**Data set of crystals of space group R-3m that contain oxygen with effective electron mass and minimum direct gap**

Listed below are the effective electron mass and minimum direct gap of 6 crystals of space group R-3m that contain oxygen, as calculated with PBE in GPAW. These calculations start from structures that had already been relaxed with PBEsol. Of the listed quantities, only the mean atomic mass is not a calculated result, since the formula fixes it.

| crystal | electron mass (mₑ) | minimum direct gap (eV) | mean atomic mass (u) |
|---|---|---|---|
| LiAlO2 | 0.518 | 6.60 | 16.48 |
| Zn2Al3GaO8 | 0.321 | 3.62 | 29.24 |
| Mg2Pt3O8 | 0.868 | 1.84 | 58.60 |
| Zn2Al3InO8 | 0.305 | 2.99 | 32.47 |
| InCuO2 | 0.498 | 0.78 | 52.59 |
| Ga3InCd2O8 | 0.180 | 1.45 | 48.34 |

The largest minimum direct gap in the table belongs to LiAlO2, at 6.60 eV, and the smallest to InCuO2, at 0.78 eV. Sorting by minimum direct gap brings out a trend: the mean atomic mass is mostly lower where the minimum direct gap is larger, even if not in every case.

For Mg2Pt3O8 and InCuO2 the tendency is reversed: minimum direct gap 1.84 eV against 0.78 eV, mean atomic mass 58.60 u against 52.59 u, so Mg2Pt3O8 has the larger minimum direct gap but the higher mean atomic mass. Averaged over the 3 crystals that contain aluminium, the minimum direct gap is 4.40 eV, against 1.36 eV for the rest.